**Crystals that contain boron: computed density of states near the Fermi level and formation energy**

The table summarizes the density of states near the Fermi level and formation energy computed for 9 crystals that contain boron, using the PBEsol method as implemented in Quantum ESPRESSO.

| crystal | structure | DOS within 0.2 eV of the Fermi level (states/eV per atom) | formation energy (eV/atom) |
|---|---|---|---|
| Ti5NiSi2B | Amm2 | 0.940 | -0.684 |
| Cr2B | I4/mcm | 0.862 | -0.421 |
| CoRuB2 | P2_1/m | 0.854 | -0.294 |
| MnFeB2 | I-4m2 | 0.699 | -0.493 |
| Mo2BC | I-4m2 | 0.453 | 0.021 |
| LiAuSi2B2 | P-3m1 | 0.158 | 0.183 |
| AlB4Sb5 | R3m | 0.131 | 0.380 |
| GaBSbN | R3m | 0.127 | 0.023 |
| InB2P3 | Imm2 | 0.060 | -0.122 |

A broad inverse correlation between formation energy and density of states near the Fermi level is observed, with a higher formation energy mostly going together with a lower density of states near the Fermi level. One counterexample is found in LiAuSi2B2, whose formation energy is higher than that of InB2P3 (0.183 eV/atom against -0.122 eV/atom) while its density of states near the Fermi level is higher (0.158 states/eV per atom against 0.060 states/eV per atom).